**Crystals that contain nitrogen compared by band gaps**

Using the unnamed code with HSE03, we calculated the band gaps of 14 crystals that contain nitrogen. Here are the numbers. Before these calculations, all structures were relaxed with r2SCAN. The mean atomic mass is not a calculated result. It follows directly from the formula.

| crystal | mean atomic mass (u) | band gap (eV) |
|---|---|---|
| Al2B3P2N3 (Cm) | 19.0 | 1.415 |
| YSc4GaN6 (Cmmm) | 35.2 | 1.075 |
| CdCN2 (R-3m) | 38.1 | 3.375 |
| Sc3In2N5 (Immm) | 43.5 | 1.870 |
| Y3AlN4 (Pm) | 43.7 | 2.615 |
| Y4AlGaN6 (Cm) | 44.7 | 2.612 |
| AlGa2In3N6 (Cm) | 49.6 | 1.601 |
| CsCN (Amm2) | 53.0 | 5.528 |
| CsNO (Amm2) | 54.3 | 0.000 |
| AlGaSbN (P3m1) | 58.1 | 0.000 |
| CsSN (Amm2) | 59.7 | 0.000 |
| In2PN (R3m) | 68.7 | 0.000 |
| La3Ta2N3O4 (I-4m2) | 73.7 | 0.000 |
| In5As2P2N (R3m) | 80.0 | 0.000 |

The band gap and the mean atomic mass mostly move in opposite directions here. A crystal with a larger band gap usually has a lower mean atomic mass. For CsCN against Al2B3P2N3 it works the other way: the larger band gap belongs to CsCN (5.528 eV against 1.415 eV), but the mean atomic mass of CsCN is higher (53.0 u against 19.0 u).